This entry covers 11 crystals of 5 elements. Their band gap, effective hole mass and formation energy come from PBEsol calculations run in VASP 6.6.1. The column for the mean atomic mass is taken from the formula rather than from the calculations.

| crystal | mean atomic mass (u) | band gap (eV) | hole mass (mₑ) | formation energy (eV/atom) |
|---|---|---|---|---|
| ZrHf5Ni3Pt3Ge6 (Pmm2) | 121.2 | 0.4 | 0.476 | −0.89 |
| ZnHgSnSe2S2 (C2) | 86.7 | 0.8 | 0.245 | −0.40 |
| Al3In3Sb2As2P2 (Cm) | 73.4 | 0.5 | 0.174 | −0.23 |
| Ag10P2S8ICl3 (Cm) | 67.9 | 1.2 | 1.094 | −0.28 |
| Al5Ga2InSb2As6 (Pm) | 67.6 | 0.6 | 0.287 | −0.28 |
| MgZnCdHgS4 (P3) | 66.4 | 1.0 | 0.362 | −0.73 |
| Al3In3SbAs2P3 (Cm) | 65.8 | 0.7 | 0.209 | −0.28 |
| Mg4Ga2Ag2Se7S (Pm) | 64.8 | 1.5 | 0.472 | −0.83 |
| MgCdWGeO6 (R3) | 48.9 | 1.6 | 1.587 | −1.88 |
| Sc4AlGaIn4N10 (Pm) | 43.8 | 1.7 | 0.732 | −0.87 |
| Zn4AsPH2O10 (P1) | 29.4 | 2.8 | 2.857 | −1.60 |

The mean atomic mass mostly falls as the band gap rises. Ag10P2S8ICl3 and Al3In3SbAs2P3 go against this: Ag10P2S8ICl3 has a band gap of 1.2 eV and Al3In3SbAs2P3 one of 0.7 eV, but the mean atomic mass is 67.9 u for Ag10P2S8ICl3 and 65.8 u for Al3In3SbAs2P3, so that of Ag10P2S8ICl3 is higher. The largest band gap belongs to Zn4AsPH2O10, and the smallest to ZrHf5Ni3Pt3Ge6. On average, the band gap comes to 0.6 eV for the 3 crystals that contain antimony and to 1.4 eV for the remaining ones.